Calculated values for zinc-doped crystals that contain aluminium, density of states near the Fermi level and substitution energy

For 15 zinc-doped crystals that contain aluminium we calculated the density of states near the Fermi level and substitution energy with PBE, using VASP 6.6.1. The results are collected in the table below.

| crystal | crystal structure | defect | DOS within 0.4 eV of the Fermi level (states/eV per atom) | substitution energy (eV) |
|---|---|---|---|---|
| AlGaPN | Pmm2 | Zn-doped, cell of 32 atoms | 0.1 | 0.6 |
| TaAl5CuW | P4/mmm | Zn-doped, cell of 32 atoms | 0.3 | -0.5 |
| AlCu | R-3m | Zn-doped, cell of 32 atoms | 0.3 | 0.2 |
| TiTaAlC | P-3m1 | Zn-doped, cell of 32 atoms | 0.3 | 0.7 |
| AlNiAg | I4mm | Zn-doped, cell of 27 atoms | 0.4 | 0.6 |
| Al | fcc | Zn-doped, cell of 36 atoms | 0.4 | 0.1 |
| Al3Rh | P4/mmm | Zn-doped, cell of 32 atoms | 0.4 | 1.8 |
| Nb3Al8 | C2/m | Zn-doped, cell of 33 atoms | 0.4 | 0.4 |
| Al4CuRh | I422 | Zn-doped, cell of 24 atoms | 0.4 | 0.5 |
| Mg5Al3 | Amm2 | Zn-doped, cell of 64 atoms | 0.4 | -0.1 |
| GaAlAs2 | P4/mmm | Zn-doped, cell of 32 atoms | 0.5 | 0.5 |
| Ba3Al3SiGe2 | R32 | Zn-doped, cell of 36 atoms | 0.5 | 0.4 |
| Zr10Al3Sb3 | P-62m | Zn-doped, cell of 32 atoms | 0.7 | 0.6 |
| Hf2Al3Cu | R-3m | Zn-doped, cell of 24 atoms | 0.7 | 0.5 |
| AlFe | CsCl type | Zn-doped, cell of 32 atoms | 1.1 | 1.2 |

Comparing the substitution energy column with the density of states near the Fermi level column, we find no clear pattern between the two. The highest substitution energy in the table belongs to Zn-doped Al3Rh, and the lowest substitution energy belongs to Zn-doped TaAl5CuW. All defects here are neutral. Their energies refer to atoms exchanged with the pure elements.